Table contents: formation energy, effective hole mass and density of 11 crystals that contain niobium, from r2SCAN calculations performed with VASP.

```
crystal     structure  formation energy (eV/atom)  hole mass (mₑ)  density (g/cm³)
NbAlO4          I-4m2                     −3.0651             2.8              4.5
Nb2SnPb3O9         Cm                     −2.0626             2.6              7.8
Ba3SrNb2O9   P6_3/mmc                     −3.2234             2.5              5.5
La3NbO7          Cmcm                     −3.6467             2.1              6.3
YScTaNbO8          P2                     −3.4891             2.0              6.1
Ta4Nb2O15          Cm                     −3.0000             2.0              7.0
LaLuTaNbO8         P2                     −3.4991             2.0              7.7
NbAlO4         P2_1/c                     −2.9023             1.6              5.4
YNbO4           P-4m2                     −3.2722             1.4              5.9
NbAlPb2O6       Fm-3m                     −2.4116             0.5              8.7
NbInCS            R3m                     −0.2872             0.2              5.7
```

The highest density is found for NbAlPb2O6, the lowest density for NbAlO4 (I-4m2). Effective hole mass and density show no systematic correlation here.